# Results for elemental crystals: elastic constant C13, elastic constant C12, Poisson's ratio and elastic constant C33

The table lists the elastic constant C13, elastic constant C12, Poisson's ratio and elastic constant C33 of 6 elemental crystals, which we calculate with optB86b-vdW in VASP 6.6.1.

```
crystal  structure  C13 (GPa)  C12 (GPa)  Poisson's ratio  C33 (GPa)
Os             hcp     234.87     240.28           0.2392        849
Ru             hcp     186.22     193.92           0.2434        682
Si          I4/mmm      43.53      57.60           0.2691        185
Ge        P6_3/mmc      24.91      35.03           0.2281        142
Ge          I4/mmm      32.41      38.85           0.2760        116
Sn        P6_3/mmc      18.33      28.28           0.2720         84
```

The largest value of the elastic constant C12 belongs to Os (240.28 GPa) and the smallest to Sn (28.28 GPa). Sorting the crystals by elastic constant C13 gives exactly the same order as sorting them by elastic constant C12, without exception.